## A table of Poisson's ratio, formation energy and shear modulus for crystals that contain scandium

This table gathers Poisson's ratio, formation energy and shear modulus for 17 crystals that contain scandium. All of them came from SevenNet-l3i5 calculations run in SevenNet 0.13.0.

<table>
<tr><th>crystal</th><th>Poisson's ratio</th><th>formation energy (eV/atom)</th><th>shear modulus (GPa)</th></tr>
<tr><td>ScRu (CsCl type)</td><td>0.366</td><td>-0.534</td><td>41.64</td></tr>
<tr><td>Sc2ZnGeN4 (P-6m2)</td><td>0.389</td><td>-0.682</td><td>37.87</td></tr>
<tr><td>YScIn2N4 (P-1)</td><td>0.279</td><td>-0.769</td><td>84.93</td></tr>
<tr><td>Sc4In3N7 (C2/m)</td><td>0.272</td><td>-0.980</td><td>100.44</td></tr>
<tr><td>Sc2ZrAs2S2 (Pmmm)</td><td>0.295</td><td>-1.341</td><td>41.88</td></tr>
<tr><td>YScAl2N4 (P2/m)</td><td>0.345</td><td>-1.354</td><td>63.75</td></tr>
<tr><td>ScSbO4 (I-4)</td><td>0.278</td><td>-2.073</td><td>10.02</td></tr>
<tr><td>Sc2Sn2O7 (Fd-3m)</td><td>0.292</td><td>-2.388</td><td>81.46</td></tr>
<tr><td>ScInO3 (Cm)</td><td>0.366</td><td>-2.476</td><td>39.02</td></tr>
<tr><td>ScGaO3 (P6_3cm)</td><td>0.308</td><td>-2.697</td><td>77.35</td></tr>
<tr><td>Ba2ScTiO6 (Fm-3m)</td><td>0.285</td><td>-2.974</td><td>71.46</td></tr>
<tr><td>MgSc4ZnO8 (F-43m)</td><td>0.293</td><td>-3.095</td><td>67.78</td></tr>
<tr><td>ScTaO4 (Pc)</td><td>0.263</td><td>-3.148</td><td>66.08</td></tr>
<tr><td>La2ScAlO6 (R3)</td><td>0.314</td><td>-3.188</td><td>47.48</td></tr>
<tr><td>Lu2ScAlO6 (R3)</td><td>0.306</td><td>-3.403</td><td>75.67</td></tr>
<tr><td>La2LuScO6 (P-6m2)</td><td>0.309</td><td>-3.514</td><td>56.68</td></tr>
<tr><td>Gd4Lu3ScO12 (P-1)</td><td>0.300</td><td>-3.529</td><td>69.24</td></tr>
</table>

No clear link between the shear modulus and the formation energy emerged from these values. The mean formation energy was -2.953 eV/atom for the 11 crystals that contain oxygen and -0.943 eV/atom for the remainder.